The mean nearest-neighbour distance and formation energy listed here for 16 crystals that contain gallium are calculated values. We obtained them with PET-OMAD-S in UPET. No calculation went into the mean atomic mass. It is derived from the formula of each crystal.

| crystal | structure | mean atomic mass (u) | mean nearest-neighbour distance (Å) | formation energy (eV/atom) |
|---|---|---|---|---|
| Y2ScAlGaIn3N8 | Cm | 48.50 | 2.2460 | -0.763 |
| Ga2TeS2 | I4_1md | 66.23 | 2.3468 | -0.563 |
| AlGaPN | P222_1 | 35.42 | 2.0638 | -0.530 |
| AlGa6InP8 | Pm | 50.50 | 2.3625 | -0.387 |
| AlGa3As2P2 | Cm | 55.99 | 2.3828 | -0.378 |
| BaAl2Ga2 | Cmm2 | 66.15 | 2.7910 | -0.348 |
| Al3Ga2In3As8 | Pm | 72.76 | 2.4915 | -0.300 |
| AlGaInAs3 | C222_1 | 72.72 | 2.4926 | -0.298 |
| Ga3In2B3N8 | Pm | 36.46 | 1.7231 | -0.295 |
| AlGa6Sb2As5 | Cm | 75.96 | 2.4782 | -0.253 |
| AlGaIn4As5P | Cm | 80.13 | 2.5237 | -0.244 |
| GaIr2Sb | P-6m2 | 143.98 | 2.6010 | -0.196 |
| Ga2In3As2N3 | Imm2 | 67.58 | 2.2074 | -0.042 |
| Zn3GaAs2P | P-6m2 | 63.81 | 2.4447 | -0.005 |
| GaIn4Sb4As | R-3m | 109.10 | 2.8970 | -0.001 |
| Ga2InBi3 | P-3m1 | 146.87 | 3.0304 | 0.093 |

Across the table, a higher mean atomic mass tends to go with a larger mean nearest-neighbour distance. Compare AlGa6Sb2As5 with BaAl2Ga2. Although AlGa6Sb2As5 has the higher mean atomic mass (75.96 u, against 66.15 u), its mean nearest-neighbour distance of 2.4782 Å is smaller than the 2.7910 Å of BaAl2Ga2. Ga2InBi3 has the largest mean nearest-neighbour distance in the table, at 3.0304 Å. The smallest mean nearest-neighbour distance belongs to Ga3In2B3N8, at 1.7231 Å.